### Crystals of four elements: effective hole mass, effective electron mass and minimum direct gap

For 12 crystals of four elements, effective hole mass, effective electron mass and minimum direct gap were calculated with PBE in Quantum ESPRESSO and are tabulated below. Mean atomic masses are taken from the formulas rather than computed.

| crystal | hole mass (mₑ) | electron mass (mₑ) | mean atomic mass (u) | minimum direct gap (eV) |
|---|---|---|---|---|
| In2CdTe2Se2 (C2) | 0.191 | 0.103 | 108 | 0.7 |
| CaZnCdTe3 (P3m1) | 0.437 | 0.103 | 100 | 0.8 |
| MgPb2SeS2 (P3m1) | 0.226 | 0.273 | 97 | 0.8 |
| LuYTa2O8 (P2) | 1.792 | 2.635 | 63 | 4.5 |
| SiGe2PbS5 (Cm) | 0.535 | 0.531 | 60 | 1.2 |
| Sr2CaHf2O7 (I4mm) | 1.392 | 0.524 | 57 | 4.0 |
| Zr2HfSiO8 (I-4) | 2.175 | 3.015 | 43 | 4.2 |
| LaYSc2O6 (R32) | 0.835 | 0.907 | 41 | 4.0 |
| LuYV2O8 (I-4m2) | 4.246 | 1.172 | 41 | 2.9 |
| Sc3AlInN5 (R3m) | 0.610 | 0.483 | 35 | 1.7 |
| YAl3Ga2N6 (P3m1) | 1.024 | 0.237 | 33 | 2.2 |
| YScAl2O6 (P-3m1) | 1.200 | 0.421 | 28 | 4.1 |

Where the effective hole mass is larger, the minimum direct gap is usually larger too. Compared with YScAl2O6, LuYV2O8 has a larger effective hole mass, 4.246 mₑ against 1.200 mₑ, but a smaller minimum direct gap, 2.9 eV against 4.1 eV.

The 6 crystals that contain oxygen have a mean minimum direct gap of 4.0 eV, against 1.2 eV for the rest. Extremes of minimum direct gap: LuYTa2O8 at 4.5 eV and In2CdTe2Se2 at 0.7 eV.